Listed are 10 films with (001) faces that contain tungsten with their mean nearest-neighbour distance and surface energy, each calculated with PBE in the unnamed code.

```
crystal,crystal structure,film,mean nearest-neighbour distance (Å),surface energy (J/m²)
WPbO4(001),I4_1/a,9.2 Å,1.93,0.26
W(001),bcc,9.5 Å,2.68,3.98
W2MoSi6(001),C2/m,4.5 Å,2.54,2.37
WMo(001),Imma,4.5 Å,2.58,2.87
TiW2(001),C2/m,9.0 Å,2.66,2.76
TaW2(001),Fmmm,6.8 Å,2.77,3.30
WGe(001),P2_13,7.5 Å,2.54,1.66
WP(001),Pnma,6.3 Å,2.46,2.17
CoWP(001),Pnma,6.7 Å,2.25,2.45
W2Mo5(001),C2/m,15.7 Å,2.66,3.16
```

In the table, the largest mean nearest-neighbour distance belongs to TaW2(001) (2.77 Å) and the smallest mean nearest-neighbour distance to WPbO4(001) (1.93 Å). Where the mean nearest-neighbour distance is larger, the surface energy is mostly higher too. A counterexample is WGe(001), whose mean nearest-neighbour distance of 2.54 Å is larger than the 2.25 Å of CoWP(001), while its surface energy, 1.66 J/m², is lower than the 2.45 J/m² found for CoWP(001).